For this numerical experiment the mean nearest-neighbour distance, lattice parameter c and lattice parameter b of 6 crystals of space group Fmm2 that contain iridium were calculated with r2SCAN, using VASP 6.6.1, and the results are collected in the following table. No calculation was needed for the mean atomic mass, which is obtained directly from the chemical formula.

```json
[
  {"crystal": "Al3Cu2Ir", "mean nearest-neighbour distance (Å)": 2.4160, "mean atomic mass (u)": 66.7, "c (Å)": 8.593, "b (Å)": 8.30},
  {"crystal": "Ni3IrRu4", "mean nearest-neighbour distance (Å)": 2.5641, "mean atomic mass (u)": 96.6, "c (Å)": 9.209, "b (Å)": 8.31},
  {"crystal": "Co5Ir3Mo8", "mean nearest-neighbour distance (Å)": 2.6192, "mean atomic mass (u)": 102.4, "c (Å)": 9.372, "b (Å)": 10.68},
  {"crystal": "PtIr7", "mean nearest-neighbour distance (Å)": 2.7146, "mean atomic mass (u)": 192.6, "c (Å)": 9.475, "b (Å)": 8.94},
  {"crystal": "Co3Ir5Mo8", "mean nearest-neighbour distance (Å)": 2.6570, "mean atomic mass (u)": 119.1, "c (Å)": 9.501, "b (Å)": 10.82},
  {"crystal": "Fe3Ni4Ir2", "mean nearest-neighbour distance (Å)": 2.4968, "mean atomic mass (u)": 87.4, "c (Å)": 10.933, "b (Å)": 10.84}
]
```

Within the table, Fe3Ni4Ir2 has the largest lattice parameter b, at 10.84 Å, while Al3Cu2Ir has the smallest, at 8.30 Å. As a rule, though not without exceptions, the crystals with a larger lattice parameter c are also those with a larger lattice parameter b.

One pair that departs from this trend is PtIr7 and Co5Ir3Mo8. Although the lattice parameter c of PtIr7 is larger (9.475 Å compared with 9.372 Å), its lattice parameter b of 8.94 Å is smaller than the 10.68 Å found for Co5Ir3Mo8. With lattice parameter c values of 9.475 Å and 9.501 Å, PtIr7 and Co3Ir5Mo8 are nearly equal in this respect, while their lattice parameter b values, 8.94 Å and 10.82 Å, are clearly apart.